### Band gap, volume per atom and density: results for crystals of three elements

The table below lists band gap, volume per atom and density for 10 crystals of three elements, calculated with r2SCAN+D3(BJ) in VASP.

| crystal | band gap (eV) | volume per atom (Å³) | density (g/cm³) |
|---|---|---|---|
| Ca4As2O (I4/mmm) | 1.553 | 22.34 | 3.5 |
| TiPtTe4 (P2/m) | 0.000 | 26.84 | 7.8 |
| ReTeS (P-6m2) | 0.000 | 21.17 | 9.0 |
| Sn2CS2 (I4/mmm) | 0.000 | 17.98 | 5.8 |
| AlBN2 (Pmm2) | 2.926 | 11.63 | 2.3 |
| BiSb3S6 (Cm) | 1.298 | 25.55 | 5.0 |
| Ga2GeTe4 (R-3m) | 0.000 | 27.17 | 6.3 |
| GaBN2 (Pmm2) | 2.347 | 11.83 | 3.8 |
| ZrTiI8 (C2) | 1.311 | 39.33 | 4.9 |
| GaB2N3 (P-6m2) | 0.000 | 10.91 | 3.4 |

Crystals with a larger band gap mostly have a lower density. The tendency does not hold for BiSb3S6 and GaB2N3. With band gap values of 1.298 eV and 0.000 eV, the density of BiSb3S6 is higher: 5.0 g/cm³ against 3.4 g/cm³. The 3 entries that contain tellurium have an average band gap of 0.000 eV, compared with 1.348 eV for all other entries.